# Calculated formation energy and volume per atom of crystals of space group C2

For 6 crystals of space group C2, we calculated the formation energy and volume per atom using AM05 as implemented in VASP, and the results are collected here.

| crystal | formation energy (eV/atom) | volume per atom (Å³) |
|---|---|---|
| W2Mo4Si3 | 0.380 | 17.23 |
| Si5Ge6Sn | 0.044 | 22.56 |
| Al3GaFe2 | -0.330 | 12.52 |
| Al3GaOs2 | -0.461 | 13.78 |
| Zn4Te2SeS | -0.519 | 24.47 |
| Al3GaRu2 | -0.625 | 13.67 |

Across these crystals, the formation energy gives little guide to the volume per atom. The 3 crystals that contain gallium have a mean volume per atom of 13.32 Å³, compared with 21.42 Å³ for the rest. The volume per atom ranges from 12.52 Å³ for Al3GaFe2 to 24.47 Å³ for Zn4Te2SeS.